For 9 crystals that contain tin I computed band gaps at the PBE+D3 level in ABINIT 10.8.3. The table gives the values. For the structures, I used those obtained earlier by relaxation with PBEsol. I derived the mean atomic mass from each formula. It is not a calculated result.

| crystal | mean atomic mass (u) | band gap (eV) |
|---|---|---|
| MgSnCS (R3m) | 47 | 0.00 |
| Sn5PbC6 (P3m1) | 73 | 0.36 |
| Ba3Sn2 (P4_32_12) | 130 | 0.45 |
| ZnSnO3 (C2/m) | 46 | 0.84 |
| SnC (P6_3mc) | 65 | 0.87 |
| ZnHgSnSe2S2 (C2) | 87 | 0.93 |
| ZnHgSnS4 (I-4) | 73 | 1.31 |
| SnO2 (P3_221) | 50 | 1.78 |
| Si2Ge3SnN8 (Pm) | 36 | 2.22 |

In this table, knowing the band gap of a crystal tells me little about its mean atomic mass. The band gaps here are from PBE+D3, which usually gives smaller values than measurement. I note that calculations like these cannot tell which of the crystals can be made. Some of them exist only on paper.